# Worked example: work function and density of states near the Fermi level of films with (110) faces

Below you will find 14 films with (110) faces, together with their work function and density of states near the Fermi level. These numbers were calculated using SIESTA and AM05. These calculations start from crystal structures that had been relaxed with another method, namely PBE.

| crystal | crystal structure | film | work function (eV) | DOS within 0.2 eV of the Fermi level (states/eV per atom) |
|---|---|---|---|---|
| Zr2CN(110) | P4/mmm | 9.3 Å | 2.80 | 0.20 |
| In2TeSe(110) | P4/mmm | 6.1 Å | 4.51 | 0.39 |
| SrAg2(110) | Imma | 10.3 Å | 2.65 | 0.45 |
| HfTiSi2Ge2(110) | F222 | 6.6 Å | 4.48 | 0.47 |
| NiSiGe(110) | half-Heusler | 5.9 Å | 4.72 | 0.56 |
| Ta2Nb4C3(110) | C2/m | 9.2 Å | 2.81 | 0.57 |
| LuAu(110) | CsCl type | 15.0 Å | 3.10 | 0.62 |
| Fe2CoNi(110) | P4/mmm | 8.2 Å | 4.45 | 0.84 |
| MnGa(110) | P4/mmm | 7.7 Å | 4.33 | 0.92 |
| Mn3Zn2Al(110) | P4/mmm | 3.9 Å | 3.89 | 0.93 |
| FeNi2(110) | I4/mmm | 8.9 Å | 4.38 | 1.00 |
| FePd(110) | P4/mmm | 5.7 Å | 4.39 | 1.02 |
| TaMo2(110) | Fmmm | 3.9 Å | 3.69 | 1.28 |
| Fe2NiRu(110) | P4/mmm | 6.3 Å | 4.70 | 1.71 |

The work function ranges from 2.65 eV for SrAg2(110) up to 4.72 eV for NiSiGe(110). Knowing the work function of a crystal in this table tells us little about its density of states near the Fermi level. If we pick out the 4 crystals that contain nickel, their average work function is 4.56 eV. For the others, it is 3.67 eV.